Lattice parameter a and c-axis phonon-limited resistivity at 300 K across a set of crystals of space group P-4m2

For 15 crystals of space group P-4m2, we calculated the lattice parameter a and c-axis phonon-limited resistivity at 300 K with r2SCAN, running the unnamed code. Here is what came out.

| crystal | a (Å) | c-axis phonon-limited resistivity at 300 K (μΩ cm) |
|---|---|---|
| TiAl2W5 | 5.01 | 54.1 |
| Al2W5Mo | 4.98 | 21.3 |
| Al2WMo5 | 4.94 | 24.9 |
| Al2RuMo5 | 4.91 | 19.1 |
| In2Cu2SnSb | 4.54 | 11.1 |
| In2Ni2SnSb | 4.39 | 21.6 |
| Ti2Al2Cu2PtIr | 4.31 | 77.5 |
| Ti2Al2Cu2PtRh | 4.29 | 69.1 |
| Ti2Al2NiCu2Pt | 4.22 | 60.2 |
| Zr2PdSb3 | 3.95 | 249.3 |
| Zr2AlSb3 | 3.94 | 164.0 |
| Zr2GaSb3 | 3.93 | 150.9 |
| Zr2CuSb3 | 3.93 | 144.7 |
| ZrTaC2 | 3.48 | 18.6 |
| TiTaC2 | 3.37 | 14.7 |

The lattice parameter a and the c-axis phonon-limited resistivity at 300 K don't seem to be connected in any clear way here. The c-axis phonon-limited resistivity at 300 K ranges from 11.1 μΩ cm for In2Cu2SnSb up to 249.3 μΩ cm for Zr2PdSb3. Zr2PdSb3 and Zr2CuSb3 have almost the same lattice parameter a (3.95 Å and 3.93 Å), but their c-axis phonon-limited resistivity at 300 K differs clearly, 249.3 μΩ cm against 144.7 μΩ cm.